Calculations with MACE-MPA-0 in MACE 0.3.16 gave the volume per atom, formation energy and density of 13 crystals that contain phosphorus. The table shows the results.

| crystal | structure | volume per atom (Å³) | formation energy (eV/atom) | density (g/cm³) |
|---|---|---|---|---|
| CsSnP | P4/nmm | 44.2 | -0.11 | 3.535 |
| LiZn4Bi2P | P4/mmm | 27.8 | 0.01 | 5.357 |
| Ca4BiPO | I4mm | 25.1 | -1.63 | 3.941 |
| Zr3Sn3P5N3 | P-6 | 24.3 | -0.23 | 4.029 |
| CdSiAsP | I2_12_12_1 | 23.2 | -0.17 | 4.407 |
| Nb2Cd3P4 | P-43m | 22.7 | -0.08 | 5.261 |
| AlGa2InP4 | P-4m2 | 22.2 | -0.42 | 3.783 |
| AlGa3As2P2 | Amm2 | 22.2 | -0.43 | 4.197 |
| Zn3P2 | Pn-3m | 18.6 | -0.01 | 4.607 |
| AlGa2InP2N2 | P2 | 16.6 | -0.31 | 4.646 |
| TaNb2P3 | Cmmm | 15.9 | -0.65 | 8.024 |
| Ru2SbP | Pmn2_1 | 15.8 | -0.33 | 9.308 |
| Ag3PO4 | R3c | 14.5 | -1.21 | 5.981 |

- In most cases, a higher density comes with a smaller volume per atom.
- LiZn4Bi2P and AlGa2InP4 break the pattern. The density is 5.357 g/cm³ for LiZn4Bi2P and 3.783 g/cm³ for AlGa2InP4. The volume per atom is 27.8 Å³ for LiZn4Bi2P and 22.2 Å³ for AlGa2InP4, so that of LiZn4Bi2P is larger.
- Heavier atoms explain why LiZn4Bi2P is denser than AlGa2InP4. The mean atomic mass is 89.67 u for LiZn4Bi2P and 50.64 u for AlGa2InP4. This outweighs the larger volume per atom of LiZn4Bi2P.
- In this table, the density of Ru2SbP is the highest, at 9.308 g/cm³. That of CsSnP is the lowest, at 3.535 g/cm³.